The table below lists the minimum direct gap and effective electron mass of 13 crystals of space group C2, as they were calculated with PBEsol in VASP 6.6.1.

| crystal | minimum direct gap (eV) | electron mass (mₑ) |
|---|---|---|
| Sn3CO8 | 1.8 | 0.322 |
| Hf3GeO8 | 4.6 | 0.711 |
| ZrSnO4 | 2.7 | 0.789 |
| Li4YTaO6 | 4.0 | 0.826 |
| KInP2O7 | 4.0 | 0.596 |
| Sc3InB2N6 | 1.0 | 0.414 |
| K2Hg3Pb2S8 | 1.2 | 0.497 |
| ZrHfO4 | 4.7 | 0.694 |
| Hf2SiGeO8 | 4.7 | 0.704 |
| Li6HS2Cl | 3.8 | 0.576 |
| Ag6HS2Cl | 1.3 | 0.308 |
| CdSi2SnO7 | 3.0 | 0.359 |
| SnCO4 | 1.9 | 0.427 |

In most cases, a crystal with a larger minimum direct gap than another also had a larger effective electron mass. One exception was KInP2O7: its minimum direct gap was larger than that of ZrSnO4 (4.0 eV against 2.7 eV), yet its effective electron mass, 0.596 mₑ, was smaller than the 0.789 mₑ of ZrSnO4. These calculations said nothing about whether all the crystals could actually be made, and several existed only on paper.